### Exercise: comparing density, mean nearest-neighbour distance and longitudinal speed of sound across crystals that contain gallium

We start from a table of 18 crystals that contain gallium. The columns give the density, mean nearest-neighbour distance and longitudinal speed of sound, which were obtained from LDA calculations run in the unnamed plane-wave code.

```json
[
  {"crystal": "Ga2AsP", "structure": "R3m", "density (g/cm³)": 4.909, "mean nearest-neighbour distance (Å)": 2.3575, "longitudinal speed of sound (km/s)": 5.518},
  {"crystal": "Sc2GaCo", "structure": "P4/mmm", "density (g/cm³)": 5.752, "mean nearest-neighbour distance (Å)": 2.6953, "longitudinal speed of sound (km/s)": 5.465},
  {"crystal": "AlGaIn2O6", "structure": "P-6m2", "density (g/cm³)": 6.428, "mean nearest-neighbour distance (Å)": 1.9436, "longitudinal speed of sound (km/s)": 7.109},
  {"crystal": "ScAl2GaO6", "structure": "R3", "density (g/cm³)": 4.732, "mean nearest-neighbour distance (Å)": 1.8822, "longitudinal speed of sound (km/s)": 8.931},
  {"crystal": "ScGaIn2O6", "structure": "R3", "density (g/cm³)": 6.468, "mean nearest-neighbour distance (Å)": 2.0095, "longitudinal speed of sound (km/s)": 6.767},
  {"crystal": "ScAlGa2O6", "structure": "R3", "density (g/cm³)": 5.321, "mean nearest-neighbour distance (Å)": 1.9058, "longitudinal speed of sound (km/s)": 8.270},
  {"crystal": "Ga3InSbP3", "structure": "R3m", "density (g/cm³)": 4.924, "mean nearest-neighbour distance (Å)": 2.4150, "longitudinal speed of sound (km/s)": 5.097},
  {"crystal": "Ga4PN3", "structure": "P-43m", "density (g/cm³)": 5.634, "mean nearest-neighbour distance (Å)": 2.0126, "longitudinal speed of sound (km/s)": 6.931},
  {"crystal": "Ga2AsP", "structure": "P3m1", "density (g/cm³)": 4.908, "mean nearest-neighbour distance (Å)": 2.3608, "longitudinal speed of sound (km/s)": 5.516},
  {"crystal": "Ga2In2SbP3", "structure": "Cmm2", "density (g/cm³)": 5.048, "mean nearest-neighbour distance (Å)": 2.4432, "longitudinal speed of sound (km/s)": 4.813},
  {"crystal": "ScAlGa2S6", "structure": "R3", "density (g/cm³)": 3.719, "mean nearest-neighbour distance (Å)": 2.3672, "longitudinal speed of sound (km/s)": 6.249},
  {"crystal": "ScAlGa2O6", "structure": "Cm", "density (g/cm³)": 4.886, "mean nearest-neighbour distance (Å)": 1.8523, "longitudinal speed of sound (km/s)": 7.475},
  {"crystal": "ScAlGa2Se6", "structure": "R3", "density (g/cm³)": 5.388, "mean nearest-neighbour distance (Å)": 2.5035, "longitudinal speed of sound (km/s)": 4.607},
  {"crystal": "ScGaO3", "structure": "R-3", "density (g/cm³)": 5.252, "mean nearest-neighbour distance (Å)": 1.9473, "longitudinal speed of sound (km/s)": 7.970},
  {"crystal": "GaAs", "structure": "wurtzite", "density (g/cm³)": 5.466, "mean nearest-neighbour distance (Å)": 2.4228, "longitudinal speed of sound (km/s)": 4.964},
  {"crystal": "Ga3InCu4O8", "structure": "C2/m", "density (g/cm³)": 6.551, "mean nearest-neighbour distance (Å)": 1.8605, "longitudinal speed of sound (km/s)": 6.154},
  {"crystal": "Sc3GaInN5", "structure": "R3m", "density (g/cm³)": 5.996, "mean nearest-neighbour distance (Å)": 2.1949, "longitudinal speed of sound (km/s)": 7.964},
  {"crystal": "GaNiAs", "structure": "half-Heusler", "density (g/cm³)": 7.650, "mean nearest-neighbour distance (Å)": 2.4292, "longitudinal speed of sound (km/s)": 4.873}
]
```

The highest longitudinal speed of sound in the table belongs to ScAl2GaO6 (8.931 km/s). The lowest belongs to ScAlGa2Se6 (4.607 km/s). Here the two properties run against each other: where the mean nearest-neighbour distance is larger, the longitudinal speed of sound is usually lower. Compare Sc3GaInN5 and Ga3InCu4O8. Sc3GaInN5 has the larger mean nearest-neighbour distance, 2.1949 Å against 1.8605 Å. But its longitudinal speed of sound, 7.964 km/s, is higher than the 6.154 km/s of Ga3InCu4O8. Compare ScAl2GaO6 and Ga3InCu4O8. Their mean nearest-neighbour distance is nearly the same (1.8822 Å and 1.8605 Å), but their longitudinal speed of sound differs clearly: 8.931 km/s against 6.154 km/s.

These calculations say nothing about whether each crystal can be made, and a few exist only on paper.